Calculated outward shift of the neighbours and maximum shift of a host atom of point defects in crystals that contain selenium

For 6 point defects in crystals that contain selenium, the outward shift of the neighbours and maximum shift of a host atom were calculated with PBEsol using SIESTA 5.4.2. The results are tabulated below.

```json
[
  {"crystal": "Hg2SeS", "crystal structure": "P3m1", "defect": "Se vacancy, −3% biaxial strain in the (0001) plane, cell of 35 atoms", "mean outward shift of neighbours (Å)": -0.38, "max. shift of a host atom (Å)": 0.767},
  {"crystal": "MgHgSe2", "crystal structure": "Cm", "defect": "Hg vacancy, +2% biaxial strain in the (10-10) plane, cell of 35 atoms", "mean outward shift of neighbours (Å)": -0.30, "max. shift of a host atom (Å)": 0.362},
  {"crystal": "Zn3BeSeS3", "crystal structure": "R3m", "defect": "Se vacancy, cell of 31 atoms", "mean outward shift of neighbours (Å)": -0.33, "max. shift of a host atom (Å)": 0.570},
  {"crystal": "Zn5HgSe6", "crystal structure": "Pm", "defect": "Se vacancy (site 3 of 6), cell of 23 atoms", "mean outward shift of neighbours (Å)": -0.24, "max. shift of a host atom (Å)": 0.954},
  {"crystal": "Zn3SeS2", "crystal structure": "P3m1", "defect": "Zn vacancy (next to 4 S), cell of 23 atoms", "mean outward shift of neighbours (Å)": -0.10, "max. shift of a host atom (Å)": 0.141},
  {"crystal": "Mg3Zn5Se4S4", "crystal structure": "Pm", "defect": "Zn vacancy (site 4 of 5), cell of 31 atoms", "mean outward shift of neighbours (Å)": -0.07, "max. shift of a host atom (Å)": 0.129}
]
```

The outward shift of the neighbours mostly fell as the maximum shift of a host atom rose across the table. The Se vacancy in Zn5HgSe6 and the Se vacancy in Zn3BeSeS3 went against this tendency. The Se vacancy in Zn5HgSe6 had the larger maximum shift of a host atom (0.954 Å against 0.570 Å), yet its outward shift of the neighbours (-0.24 Å) was larger than that of the Se vacancy in Zn3BeSeS3 (-0.33 Å). Of all entries, the Se vacancy in Zn5HgSe6 gave the largest maximum shift of a host atom (0.954 Å) and the Zn vacancy in Mg3Zn5Se4S4 the smallest (0.129 Å). The 3 crystals that contain mercury had a mean maximum shift of a host atom of 0.694 Å. The others had a mean of 0.280 Å.